### Calculated elastic constant C11, elastic constant C12, transverse speed of sound and effective hole mass for crystals that contain lithium

For this table we calculated the elastic constant C11, elastic constant C12, transverse speed of sound and effective hole mass of 8 crystals that contain lithium, using PBE as implemented in CP2K 2026.2.

| crystal | structure | C11 (GPa) | C12 (GPa) | transverse speed of sound (km/s) | hole mass (mₑ) |
|---|---|---|---|---|---|
| LiZnP | half-Heusler | 126 | 33 | 3.8 | 0.22 |
| SrLi3AlTe4 | P-43m | 49 | 23 | 1.6 | 0.70 |
| LiZnAs | half-Heusler | 100 | 31 | 2.9 | 0.09 |
| LiGaS2 | R-3m | 135 | 43 | 3.3 | 0.60 |
| LiGaSe2 | I-42d | 51 | 23 | 2.1 | 0.43 |
| LiRePb2O6 | Fm-3m | 123 | 79 | 2.0 | 0.47 |
| LiYTe2 | R3m | 28 | 18 | 0.9 | 1.05 |
| LiSbS2 | P-3m1 | 93 | 30 | 2.4 | 0.69 |

Among the crystals in the table, LiYTe2 has the largest effective hole mass at 1.05 mₑ, and LiZnAs has the smallest at 0.09 mₑ. There is a general trend in the table for the transverse speed of sound to be lower where the effective hole mass is larger. An example that goes the other way: the effective hole mass of LiGaS2 (0.60 mₑ) is larger than that of LiGaSe2 (0.43 mₑ), and still LiGaS2 has a higher transverse speed of sound, 3.3 km/s compared with 2.1 km/s.